Maximum atomic spin moment, distance to the site's neighbours and density of states near the Fermi level calculated for point defects in crystals that contain iron

The table below lists the maximum atomic spin moment, distance to the site's neighbours and density of states near the Fermi level of 8 point defects in crystals that contain iron. All values were calculated with PBEsol in VASP.

```
crystal     crystal structure                      defect  max. spin moment of an atom (μB)  mean distance to neighbours (Å)  DOS within 0.4 eV of the Fermi level (states/eV per atom)
FeCo3Ni3Pt               Pmm2                    16.7% Ir                              2.72                            2.554                                                        1.2
Fe3O4                   Fd-3m  Co-doped, cell of 28 atoms                              3.42                            1.848                                                        0.6
FeB                      Cmcm                      25% Cr                              1.46                            2.141                                                        0.7
LaFe2BiO6                  R3                      25% Ti                              3.60                            1.957                                                        0.4
FeHO2                    Pnma                     12.5% N                              1.00                            1.750                                                        0.5
Fe5Co4Ni               P4/mmm                      10% Cu                              2.69                            2.447                                                        0.8
Fe2Ni3Pt3                P4mm                    8.33% Au                              3.05                            2.644                                                        1.0
Fe7Co                   Im-3m  Mn-doped, cell of 32 atoms                              2.31                            2.408                                                        0.9
```

I found that a larger distance to the site's neighbours usually went together with a higher density of states near the Fermi level. LaFe2BiO6 with 25% Ti and Co-doped Fe3O4 went against this. With 1.957 Å, LaFe2BiO6 with 25% Ti had a larger distance to the site's neighbours than Co-doped Fe3O4, which had 1.848 Å. Even so, the density of states near the Fermi level of LaFe2BiO6 with 25% Ti, 0.4 states/eV per atom, was lower than that of Co-doped Fe3O4, 0.6 states/eV per atom. Of all the crystals in the table, FeCo3Ni3Pt with 16.7% Ir had the highest density of states near the Fermi level (1.2 states/eV per atom), and LaFe2BiO6 with 25% Ti had the lowest density of states near the Fermi level (0.4 states/eV per atom). Splitting the table into the 3 crystals that contain oxygen and the rest gave a mean density of states near the Fermi level of 0.5 states/eV per atom for the first group and 0.9 states/eV per atom for the second.